### Point defects in crystals that contain oxygen: distance to the site's neighbours and change in volume per atom

This table covers 7 point defects in crystals that contain oxygen. For each, it gives the distance to the site's neighbours and change in volume per atom, calculated with MACE-MPA-0 in MACE 0.3.16.

```
crystal,crystal structure,defect,mean distance to neighbours (Å),change in volume (%)
BaSrTi2O6,R3m,8.33% F,2.207,0.0
MgZnO2,P3m1,25% Al,1.817,0.1
WO3,Cmcm,"12.5% Ta, +2.4% biaxial strain in the (010) plane",1.993,0.4
SrNi4O8,R-3m,"F-doped, cell of 26 atoms",2.158,1.1
Sc3PO7,R3m,7.14% F,1.666,1.2
SiO2,P4_12_12,6.25% C,1.794,2.4
PbO2,Pa-3,"Se-doped, cell of 24 atoms",2.718,5.9
```

The distance to the site's neighbours is largest for Se-doped PbO2, at 2.718 Å, and smallest for Sc3PO7 with 7.14% F, at 1.666 Å. In this table, change in volume per atom and distance to the site's neighbours show no clear relation.